### How arsenic-doped crystals that contain oxygen compare in maximum atomic spin moment and gap between filled and empty levels

Unnamed-code calculations at the r2SCAN level supplied the maximum atomic spin moment and gap between filled and empty levels of the 17 arsenic-doped crystals that contain oxygen collected here.

```
crystal    crystal structure                             defect  max. spin moment of an atom (μB)  gap between filled and empty levels (eV)
SnP2O7                   P-1         As-doped, cell of 40 atoms                               0.3                                     1.849
MgTiO3                     –  As-doped, sheet, cell of 30 atoms                               0.4                                     1.522
MgSiO3                  Pnma         As-doped, cell of 40 atoms                               0.3                                     1.287
In2Si2O7                C2/m         As-doped, cell of 44 atoms                               0.3                                     1.251
Y2O3                    Ia-3         As-doped, cell of 40 atoms                               0.3                                     1.103
Ta2O5                   Cmmm         As-doped, cell of 28 atoms                               0.4                                     0.788
Ca2SnO4                 Pbam         As-doped, cell of 28 atoms                               0.5                                     0.575
BaZrO3      cubic perovskite         As-doped, cell of 40 atoms                               0.4                                     0.533
In2O3                   R-3c         As-doped, cell of 40 atoms                               0.4                                     0.511
ZnAg2SiO4                 Pc         As-doped, cell of 32 atoms                               0.2                                     0.208
La3SO3                   R-3         As-doped, cell of 28 atoms                               0.0                                     0.037
SrTiO3                I4/mcm         As-doped, cell of 40 atoms                               0.4                                     0.000
GaInO3              P6_3/mmc         As-doped, cell of 30 atoms                               0.3                                     0.000
BiSeO                 I4/mmm         As-doped, cell of 30 atoms                               0.2                                     0.000
CaO                rock salt         As-doped, cell of 32 atoms                               0.5                                     0.000
MgO                rock salt         As-doped, cell of 54 atoms                               0.4                                     0.000
SiO2                  P6_322         As-doped, cell of 36 atoms                               0.3                                     0.000
```

Knowing the maximum atomic spin moment of a crystal here says little about its gap between filled and empty levels.